## Calculated values of mean nearest-neighbour distance, maximum zone-centre phonon frequency without LO shift, elastic constant C44 and shear modulus, crystals that contain oxygen

The table lists the mean nearest-neighbour distance, maximum zone-centre phonon frequency without LO shift, elastic constant C44 and shear modulus of 15 crystals that contain oxygen, calculated with SevenNet-0 in SevenNet.

```
crystal	mean nearest-neighbour distance (Å)	max. phonon at Γ, no LO shift (cm⁻¹)	C44 (GPa)	shear modulus (GPa)
NaCaO2 (P4/mmm)	2.39	312.2	24.8	33.7
TiPbSeO2 (P4/mmm)	2.28	333.6	25.2	51.5
Y4ZnP4O (P-43m)	2.28	475.1	45.1	39.9
YTlO3 (R32)	2.26	519.2	35.6	36.9
HfGeSO2 (P4/mmm)	2.30	539.2	19.1	56.7
Mg2Zn3Cd2O7 (R3m)	2.02	575.3	23.8	31.0
CaSc2CO2 (I4/mmm)	2.24	639.8	42.9	41.3
GdGaO3 (R3c)	2.04	646.4	60.4	62.9
Zn4AlInO7 (P6_3/mmc)	1.98	647.4	42.1	46.6
BaCaNb2O6 (P4/mmm)	2.22	658.2	39.5	61.5
Sc2GaInO6 (P-6m2)	2.06	678.2	72.3	60.9
La2AlFeO6 (Fm-3m)	2.07	728.7	85.8	85.7
Ca2TaAlO6 (Fm-3m)	2.07	915.1	95.8	96.3
Ca3BPO3 (P6_3/mmc)	1.97	1227.2	31.1	35.9
NaH6SeO6F (R3)	1.19	3223.6	16.2	16.6
```

The largest and smallest values of elastic constant C44 are found for Ca2TaAlO6 (95.8 GPa) and NaH6SeO6F (16.2 GPa) respectively. In general, a higher elastic constant C44 goes with a higher shear modulus in this table. YTlO3 is an exception to this: its elastic constant C44 is higher than that of HfGeSO2 (35.6 GPa against 19.1 GPa), yet its shear modulus is lower (36.9 GPa against 56.7 GPa). The 3 crystals that contain aluminium have a mean elastic constant C44 of 74.6 GPa, against 36.3 GPa for the others. Some of these crystals exist only on paper. Calculations of this kind do not tell whether all of them can be made.